# Band gap, mean nearest-neighbour distance and density of crystals of space group Fdd2

We calculated the band gap, mean nearest-neighbour distance and density of 14 crystals of space group Fdd2 with PBE, using VASP 6.6.1, and collected the results in the table below. The mean atomic mass is set by the formula alone, not by the calculations.

```
crystal,band gap (eV),mean nearest-neighbour distance (Å),density (g/cm³),mean atomic mass (u)
LiFePO4,0.210,1.702,3.52,23
Na2ZnSi2O6,3.870,1.780,2.97,24
GeS2,2.260,2.247,2.58,46
TiSiGe,0.000,2.594,5.43,50
SiSe2,2.047,2.307,3.25,62
ZrSiGe,0.000,2.707,6.08,64
TiBi2S6,1.114,2.244,3.43,73
NaBiS2,1.257,2.722,5.02,74
GeSe2,1.460,2.398,3.73,77
TiGaSb,0.000,2.766,7.05,80
CoAg,0.000,2.525,9.57,83
HfSiGe,0.000,2.685,9.08,93
CrCoSb4,0.000,2.595,7.63,100
CoCuSb4,0.000,2.551,7.62,102
```

Ordering the crystals by rising density puts them roughly in order of falling band gap. The tendency does not hold for NaBiS2 and LiFePO4. With 5.02 g/cm³, NaBiS2 has a higher density than LiFePO4 (3.52 g/cm³), while its band gap, 1.257 eV, is larger than that of LiFePO4 (0.210 eV). GeSe2 and TiBi2S6 break the pattern too. With 3.73 g/cm³, GeSe2 has the higher density of the two, while TiBi2S6 has 3.43 g/cm³. Even so, GeSe2 has the larger band gap: 1.460 eV, compared with 1.114 eV for TiBi2S6. The density is highest for CoAg (9.57 g/cm³) and lowest for GeS2 (2.58 g/cm³). The 3 crystals that contain cobalt have a mean density of 8.27 g/cm³, the rest one of 4.74 g/cm³. Here is a series in which a single element moves down its group: TiSiGe 5.43 g/cm³, ZrSiGe 6.08 g/cm³, HfSiGe 9.08 g/cm³. The density goes up at every step.